The following table holds the band gap, ionisation energy, electron affinity and mean nearest-neighbour distance of 15 single layers that contain oxygen. Each value was obtained from a PBE+D3(BJ) calculation in VASP.

<table>
<tr><th>crystal</th><th>band gap (eV)</th><th>ionisation energy (eV)</th><th>electron affinity (eV)</th><th>mean nearest-neighbour distance (Å)</th></tr>
<tr><td>LaBiS2O</td><td>0.9</td><td>5.1</td><td>4.2</td><td>2.511</td></tr>
<tr><td>In2Cd2O5</td><td>0.9</td><td>7.7</td><td>6.8</td><td>2.250</td></tr>
<tr><td>CuAuO4F2</td><td>1.0</td><td>7.0</td><td>6.0</td><td>1.631</td></tr>
<tr><td>NiO2</td><td>1.3</td><td>8.2</td><td>6.9</td><td>1.881</td></tr>
<tr><td>Ge2CO2</td><td>1.7</td><td>7.6</td><td>5.8</td><td>1.847</td></tr>
<tr><td>TaVO5</td><td>1.9</td><td>8.6</td><td>6.7</td><td>1.794</td></tr>
<tr><td>Hg6Si2O7</td><td>2.1</td><td>5.6</td><td>3.5</td><td>1.828</td></tr>
<tr><td>BiClO</td><td>2.8</td><td>7.4</td><td>4.6</td><td>2.573</td></tr>
<tr><td>SrBi2O4</td><td>3.0</td><td>4.7</td><td>1.7</td><td>2.149</td></tr>
<tr><td>CdMoTeO6</td><td>3.3</td><td>8.1</td><td>4.8</td><td>1.877</td></tr>
<tr><td>LaIO</td><td>3.4</td><td>6.5</td><td>3.1</td><td>2.752</td></tr>
<tr><td>CdI2O6</td><td>3.5</td><td>6.4</td><td>2.9</td><td>1.895</td></tr>
<tr><td>YIO</td><td>3.5</td><td>6.2</td><td>2.7</td><td>2.615</td></tr>
<tr><td>SbPO4</td><td>4.4</td><td>6.7</td><td>2.3</td><td>1.626</td></tr>
<tr><td>HfO2</td><td>4.9</td><td>7.9</td><td>3.0</td><td>2.101</td></tr>
</table>

The ionisation energy is highest for TaVO5 (8.6 eV). It is lowest for SrBi2O4 (4.7 eV). Crystals with a larger electron affinity tend to have a higher ionisation energy as well. The tendency does not hold for LaBiS2O and SbPO4. Although the electron affinity is larger for LaBiS2O, at 4.2 eV compared with 2.3 eV, its ionisation energy of 5.1 eV is lower than the 6.7 eV of SbPO4. The 3 crystals that contain bismuth have a mean ionisation energy of 5.7 eV. The others average 7.2 eV.